Using LDA (VWN) in FLEUR, we computed the Fermi velocity and density of states near the Fermi level of 8 crystals with the zinc-blende structure. The table summarizes these results. The crystal structures were relaxed beforehand with PBEsol. The mean atomic mass column requires no calculation. The formula alone determines it.

```json
[
  {"crystal": "AgSe", "mean Fermi velocity (×10⁵ m/s)": 5.3, "mean atomic mass (u)": 93, "DOS within 0.2 eV of the Fermi level (states/eV per atom)": 0.85},
  {"crystal": "TaGe", "mean Fermi velocity (×10⁵ m/s)": 3.8, "mean atomic mass (u)": 127, "DOS within 0.2 eV of the Fermi level (states/eV per atom)": 0.85},
  {"crystal": "CuSe", "mean Fermi velocity (×10⁵ m/s)": 5.5, "mean atomic mass (u)": 71, "DOS within 0.2 eV of the Fermi level (states/eV per atom)": 0.78},
  {"crystal": "NiGe", "mean Fermi velocity (×10⁵ m/s)": 7.8, "mean atomic mass (u)": 66, "DOS within 0.2 eV of the Fermi level (states/eV per atom)": 0.52},
  {"crystal": "BiP", "mean Fermi velocity (×10⁵ m/s)": 5.7, "mean atomic mass (u)": 120, "DOS within 0.2 eV of the Fermi level (states/eV per atom)": 0.46},
  {"crystal": "PtGe", "mean Fermi velocity (×10⁵ m/s)": 9.4, "mean atomic mass (u)": 134, "DOS within 0.2 eV of the Fermi level (states/eV per atom)": 0.42},
  {"crystal": "PtSi", "mean Fermi velocity (×10⁵ m/s)": 9.6, "mean atomic mass (u)": 112, "DOS within 0.2 eV of the Fermi level (states/eV per atom)": 0.40},
  {"crystal": "GePb", "mean Fermi velocity (×10⁵ m/s)": 8.4, "mean atomic mass (u)": 140, "DOS within 0.2 eV of the Fermi level (states/eV per atom)": 0.17}
]
```

Crystals with a higher density of states near the Fermi level tend to have a lower Fermi velocity. The trend is not strict. An exception appears for NiGe and BiP. Their densities of states near the Fermi level are 0.52 states/eV per atom and 0.46 states/eV per atom, so the density of states near the Fermi level of NiGe is higher. Their Fermi velocities are 7.8 ×10⁵ m/s and 5.7 ×10⁵ m/s, so the Fermi velocity of NiGe is higher. Among these crystals, the Fermi velocity is highest for PtSi (9.6 ×10⁵ m/s). It is lowest for TaGe (3.8 ×10⁵ m/s).